We report the Poisson's ratio, transverse speed of sound, shear modulus and volume per atom of 8 crystals that contain tungsten, calculated at the vdW-DF-C09 level with SIESTA.

```
crystal  structure  Poisson's ratio  transverse speed of sound (km/s)  shear modulus (GPa)  volume per atom (Å³)
RuW        WC type           0.3254                             2.848                130.9                14.651
W2S5O       I4/mmm           0.3371                             2.969                 43.6                22.854
WS3      ReO3 type           0.3171                             3.083                 43.8                25.201
WO3           Cmcm           0.3311                             3.147                 68.0                14.018
WS2O        P4/mmm           0.3025                             3.462                 63.4                20.734
WSO2        P4/mmm           0.2861                             3.862                 90.1                17.039
WO3         P6/mmm           0.2406                             4.264                115.8                15.120
WO3      ReO3 type           0.2778                             4.322                129.6                13.870
```

Across the set, volume per atom spans 13.870 Å³ (WO3 (ReO3 type)) to 25.201 Å³ (WS3). In general, volume per atom falls as shear modulus rises in this set. This does not hold for WO3 (P6/mmm) and WO3 (Cmcm): WO3 (P6/mmm) has the higher shear modulus (115.8 GPa against 68.0 GPa), but its volume per atom is larger (15.120 Å³ against 14.018 Å³). A mean volume per atom of 21.457 Å³ is found for the 4 crystals that contain sulfur. The remaining crystals average 14.415 Å³.